# Computed distance to the site's neighbours and gap between filled and empty levels for nickel-doped crystals

This table holds distance to the site's neighbours and gap between filled and empty levels for 7 nickel-doped crystals, all calculated in the unnamed code at the r2SCAN level.

\begin{tabular}{lrrrr}
\hline
crystal & crystal structure & defect & mean distance to neighbours (Å) & gap between filled and empty levels (eV) \\
\hline
CdSiP2 & I-42d & Ni-doped, cell of 32 atoms & 2.18 & 0.0 \\
Ge & P4\_32\_12 & Ni-doped, cell of 48 atoms & 2.35 & 0.1 \\
MgAl2O4 & Cmcm & Ni-doped, cell of 70 atoms & 1.96 & 1.0 \\
SrHfTiPbO6 & Pmm2 & Ni-doped, cell of 40 atoms & 1.90 & 0.6 \\
Zn2CdO3 & Cmc2\_1 & Ni-doped, cell of 24 atoms & 1.97 & 0.0 \\
SiN2 & Pa-3 & Ni-doped, cell of 48 atoms & 1.92 & 2.1 \\
Cu2ZnSnSe4 & I-4 & Ni-doped, cell of 32 atoms & 2.38 & 0.0 \\
\hline
\end{tabular}

In most pairs of crystals, the one with the larger gap between filled and empty levels has the smaller distance to the site's neighbours. An exception: Ni-doped Ge has a larger gap between filled and empty levels than Ni-doped Zn2CdO3 (0.1 eV, 0.0 eV), while its distance to the site's neighbours of 2.35 Å is larger than the 1.97 Å of Ni-doped Zn2CdO3.